Calculated data: Grüneisen parameter and elastic constant C11 of 8 crystals that contain selenium. Method: PET-OMAD-S. Program: UPET 0.3.1.

| crystal | structure | Grüneisen parameter at 300 K | C11 (GPa) |
|---|---|---|---|
| BaSe | rock salt | 1.52 | 90 |
| PtBiSe | P2_13 | 1.61 | 154 |
| InAgSe2 | R-3m | 2.18 | 105 |
| SrSe | rock salt | 1.67 | 99 |
| NiAsSe | P2_13 | 1.71 | 201 |
| KAu3Se2 | P-3m1 | 0.86 | 31 |
| CuSe2 | Pa-3 | 1.32 | 99 |
| PdBiSe | P2_13 | 1.56 | 136 |

The largest Grüneisen parameter is that of InAgSe2, at 2.18. The smallest Grüneisen parameter is that of KAu3Se2, at 0.86. The Grüneisen parameter follows the elastic constant C11 in most cases. A higher elastic constant C11 tends to mean a larger Grüneisen parameter. Compare PtBiSe with InAgSe2. PtBiSe has the higher elastic constant C11 (154 GPa against 105 GPa), but its Grüneisen parameter is smaller (1.61 against 2.18). PdBiSe and SrSe do not follow the trend either. The elastic constant C11 of PdBiSe (136 GPa) is higher than that of SrSe (99 GPa), but the Grüneisen parameter of PdBiSe (1.56) is smaller than the Grüneisen parameter of SrSe (1.67).